# Computed maximum gap near the Fermi level and maximum atomic spin moment across point defects in crystals that contain fluorine

Collected here are the maximum gap near the Fermi level and maximum atomic spin moment of 15 point defects in crystals that contain fluorine, as obtained from PBE calculations in GPAW 26.7.0. Structural relaxation had already been done with PBEsol, and the calculations use those structures.

```
crystal    crystal structure                                      defect  max. gap near the Fermi level (eV)  max. spin moment of an atom (μB)
SrCaF4                  R-3m            F interstitial, cell of 25 atoms                                 6.7                               0.4
Mg3ZnF8                 C2/m                                    16.7% Na                                 6.1                               0.2
KBe2BO3F2                R32                 F vacancy, cell of 35 atoms                                 4.7                               0.1
SrF2                    Pnma                   S-doped, cell of 24 atoms                                 4.7                               0.4
PH4F                  P6_3mc   H vacancy (next to 1 F), cell of 35 atoms                                 4.6                               0.4
LuSc2F9                 Cmmm           Lu interstitial, cell of 25 atoms                                 4.3                               0.2
RbKAlAgF6              F-43m                Ag vacancy, cell of 39 atoms                                 3.9                               0.2
KMgF3       cubic perovskite                                      25% Bi                                 3.8                               0.3
AlTlF4                P4/mmm                                     3.12% O                                 3.4                               0.4
PbF2                fluorite                   S-doped, cell of 24 atoms                                 3.1                               0.3
BaSrLi2F6             P4/mmm                                      25% Cd                                 3.1                               0.2
Li4AgF5                 C2/m  Li vacancy (6-fold site), cell of 29 atoms                                 3.1                               0.2
LiAsF6                   R-3            F interstitial, cell of 33 atoms                                 2.7                               0.6
BaSrI2F2              P2_1/m                   S-doped, cell of 24 atoms                                 2.5                               0.3
PbBrF                 P4/nmm                   S-doped, cell of 24 atoms                                 2.1                               0.4
```

At one end of the range lies the F interstitial in SrCaF4, with a maximum gap near the Fermi level of 6.7 eV. At the other lies S-doped PbBrF, with 2.1 eV. No clear relation between maximum atomic spin moment and maximum gap near the Fermi level appears in this table. The 3 crystals that contain lithium have a mean maximum gap near the Fermi level of 3.0 eV, the others one of 4.2 eV.